With PET-OMAD-S in UPET 0.3.1, the mean nearest-neighbour distance and lattice parameter c were calculated for 8 crystals of the NiAs type, and the table collects the results.

| crystal | mean nearest-neighbour distance (Å) | c (Å) |
|---|---|---|
| LiAs | 2.458 | 4.69 |
| MgO | 2.124 | 5.12 |
| TiAs | 2.577 | 6.24 |
| MoP | 2.446 | 6.53 |
| TiTe | 2.761 | 7.22 |
| YTe | 3.059 | 7.73 |
| BiSb | 3.169 | 7.74 |
| BaGe | 3.371 | 9.64 |

In the table, the largest mean nearest-neighbour distance belongs to BaGe (3.371 Å) and the smallest mean nearest-neighbour distance to MgO (2.124 Å). The lattice parameter c and the mean nearest-neighbour distance tend to increase together across the table. A counterexample is MgO, whose lattice parameter c of 5.12 Å is larger than the 4.69 Å of LiAs, while its mean nearest-neighbour distance, 2.124 Å, is smaller than the 2.458 Å found for LiAs.